We calculated the band gap and effective electron mass of 8 crystals that contain sulfur. The method was GLLB-SC, and the runs were done in GPAW 26.7.0. All structures had already been relaxed with HSE06+D3. The values here were calculated on those structures.

| crystal | structure | band gap (eV) | electron mass (mₑ) |
|---|---|---|---|
| CS2 | rutile | 4.8 | 1.79 |
| PtS2 | CdI2 type | 1.0 | 0.32 |
| SO2 | Aea2 | 4.8 | 3.14 |
| SnS2 | CdI2 type | 2.9 | 0.49 |
| MoS2 | P6_3/mmc | 1.5 | 0.63 |
| CS2 | P4_2/mnm | 4.8 | 1.79 |
| HfS3 | P2_1/m | 2.0 | 0.63 |
| TiS3 | P2_1/m | 0.7 | 0.77 |

The effective electron mass and the band gap tend to move together. A larger effective electron mass usually comes with a larger band gap. There can be exceptions. TiS3 and SnS2 break the pattern. The effective electron mass of TiS3 is larger: 0.77 mₑ against 0.49 mₑ. But its band gap is smaller: 0.7 eV against 2.9 eV. In the table, SO2 has the largest effective electron mass. That value is 3.14 mₑ. At the other end sits PtS2, with 0.32 mₑ.